# Density and formation energy for crystals that contain copper: calculated values

The following table holds calculated values of the density and formation energy for 19 crystals that contain copper. The calculations were done with MACE-MPA-0+D3(BJ) in MACE.

| crystal | structure | density (g/cm³) | formation energy (eV/atom) |
|---|---|---|---|
| TaCuO3 | R-3c | 8.685 | -2.1463 |
| NbCuO3 | R3c | 5.959 | -1.9384 |
| Ba2Cu2O3 | C2/m | 5.042 | -1.7476 |
| AlIn3Cu4O8 | C2/m | 6.008 | -1.4675 |
| InCuO2 | P6_3/mmc | 6.220 | -1.2702 |
| InCuO2 | R-3m | 6.219 | -1.2700 |
| GaCuBr4 | P2/m | 4.952 | -0.8091 |
| AlGaCu2S4 | I-4 | 3.997 | -0.7714 |
| Al2CuAuS4 | I-4 | 4.736 | -0.7564 |
| NbCuS3 | R3c | 4.718 | -0.6287 |
| CuInS2 | I-42d | 4.774 | -0.5445 |
| Cu2ZnSnS4 | I-42m | 4.656 | -0.5248 |
| InCuSe2 | P-4m2 | 5.729 | -0.4108 |
| Cu2WSe2S2 | Fmm2 | 5.727 | -0.3536 |
| Cu3AgO2 | Cmce | 6.568 | -0.3488 |
| Mn2CuBiSe4 | Cm | 5.947 | -0.3124 |
| CuAgS | Cmcm | 6.278 | -0.1051 |
| CuSbPI | P3m1 | 6.132 | -0.0844 |
| CuAgSe | Cmcm | 7.183 | -0.0175 |

Within this table, the density gives no clear indication of the formation energy.